**Gap between filled and empty levels and maximum shift of a host atom across a set of oxygen vacancies in crystals that contain oxygen**

For 14 oxygen vacancies in crystals that contain oxygen, we collect here the gap between filled and empty levels and maximum shift of a host atom as calculated with PBE using VASP.

```
crystal        crystal structure                                                                                        defect  gap between filled and empty levels (eV)  max. shift of a host atom (Å)
LaTa2AlO8                     C2                                                     O vacancy (site 2 of 4), cell of 35 atoms                                       1.1                            0.9
LiCuO                       C2/m                                           O vacancy (next to 3 Cu and 1 Li), cell of 23 atoms                                       1.5                            0.4
ZnBeO2                     I-42d                                                                   O vacancy, cell of 31 atoms                                       1.8                            0.3
HfSiO4                     I-4m2                            O vacancy, +1% biaxial strain in the (001) plane, cell of 23 atoms                                       3.6                            0.3
LiIO3                       P6_3                                                                   O vacancy, cell of 29 atoms                                       2.1                            0.3
MgZn7O8                       Pm                                                     O vacancy (site 2 of 8), cell of 31 atoms                                       1.6                            0.3
Lu2TaNbSi4O16              P-4m2                                                     O vacancy (site 2 of 4), cell of 23 atoms                                       0.7                            0.3
LaYO3                         Cm                                                     O vacancy (site 7 of 9), cell of 29 atoms                                       0.4                            0.2
HfSnO4                      Cmmm  O vacancy (next to 1 Hf and 2 Sn), +1.6% biaxial strain in the (100) plane, cell of 23 atoms                                       0.6                            0.2
MgSiO3                      C2/m                                                    O vacancy (next to 1 Si), cell of 29 atoms                                       3.2                            0.2
AlGaO3                      C2/m                                           O vacancy (next to 2 Al and 1 Ga), cell of 29 atoms                                       2.6                            0.2
Zn2Ga3InO8                  R-3m                                           O vacancy (next to 3 Ga and 1 Zn), cell of 27 atoms                                       0.3                            0.1
YTaO4                       P2/c                                                     O vacancy (4-fold site), cell of 23 atoms                                       1.2                            0.1
Mg2SiO4                   spinel                                                                   O vacancy, cell of 27 atoms                                       2.4                            0.1
```

The gap between filled and empty levels spans from 0.3 eV for the O vacancy in Zn2Ga3InO8 up to 3.6 eV for the O vacancy in HfSiO4. We find no consistent pattern linking the maximum shift of a host atom to the gap between filled and empty levels in this table.